The table covers 15 crystals with the zinc-blende structure. Its columns give the estimated Vickers hardness, elastic constant C11 and lattice parameter a, computed with PET-MAD-S 1.6 in UPET 0.3.1.

| crystal | estimated Vickers hardness (GPa) | C11 (GPa) | a (Å) |
|---|---|---|---|
| GeSn | 3 | 67.44 | 6.1501 |
| InSb | 3 | 62.62 | 6.5407 |
| InAs | 4 | 74.41 | 6.1028 |
| AlSb | 4 | 74.15 | 6.1837 |
| GaSb | 4 | 74.37 | 6.1379 |
| InP | 5 | 89.18 | 5.9038 |
| AlAs | 6 | 104.00 | 5.6816 |
| GaAs | 6 | 100.54 | 5.6731 |
| AlP | 7 | 122.40 | 5.4758 |
| GaP | 8 | 122.75 | 5.4486 |
| InN | 8 | 174.81 | 4.9959 |
| SnC | 13 | 202.75 | 5.0500 |
| GaN | 17 | 273.92 | 4.4978 |
| AlN | 20 | 292.27 | 4.3705 |
| BN | 56 | 727.53 | 3.6049 |

- On the whole, a crystal with a higher estimated Vickers hardness also has a higher elastic constant C11. This is a tendency, not a law.
- Of all the crystals here, BN has the highest elastic constant C11: 727.53 GPa. At the other end sits InSb, with 62.62 GPa.
- Take the averages. The 4 crystals that contain nitrogen come to 367.13 GPa in elastic constant C11, and the rest to 99.51 GPa.